## Computed values of maximum atomic spin moment, degree of spin polarisation near the Fermi level and density of states near the Fermi level in crystals of two elements

The workflow computed maximum atomic spin moment, degree of spin polarisation near the Fermi level and density of states near the Fermi level for 11 crystals of two elements. It used SCAN as the method and VASP 6.6.1 as the program. The results are collected in the following table. The structures used here come from a prior relaxation with r2SCAN. The chemical formula alone gives the mean atomic mass. It is listed for reference, not as a calculated result.

```
crystal	structure	mean atomic mass (u)	max. spin moment of an atom (μB)	degree of spin polarisation (%)	DOS within 0.2 eV of the Fermi level (states/eV per atom)
LuNi5	P6/mmm	78.07	0.48	52.11	0.733
CoCu3	P6_3/mmc	62.39	1.81	68.24	0.973
AlCo	P2_13	42.96	0.58	18.47	0.765
CoNi3	P6_3/mmc	58.75	2.05	78.74	1.203
CrTe	NiAs type	89.80	3.99	99.99	0.351
ZrMn2	cubic Laves	67.03	2.02	18.06	1.224
Ti3Cu4	I4/mmm	56.83	0.39	7.45	0.383
CoPd3	P6_3/mmc	94.55	2.30	74.93	1.044
CoGe	P2_13	65.78	1.08	35.70	0.228
Ni3Pt	Cu3Au type	92.79	0.90	73.07	1.180
V3Cu	Pm-3n	54.09	0.40	27.61	1.144
```

The largest maximum atomic spin moment in the table is that of CrTe, 3.99 μB. The smallest is that of Ti3Cu4, 0.39 μB. Sorting by degree of spin polarisation near the Fermi level gives a rough picture of the maximum atomic spin moment. Crystals with a higher degree of spin polarisation near the Fermi level mostly also have a larger maximum atomic spin moment. Compare LuNi5 with ZrMn2. The degree of spin polarisation near the Fermi level is 52.11 % for LuNi5 and 18.06 % for ZrMn2, so it is higher for LuNi5. The maximum atomic spin moment is 0.48 μB for LuNi5 and 2.02 μB for ZrMn2, which is smaller for LuNi5.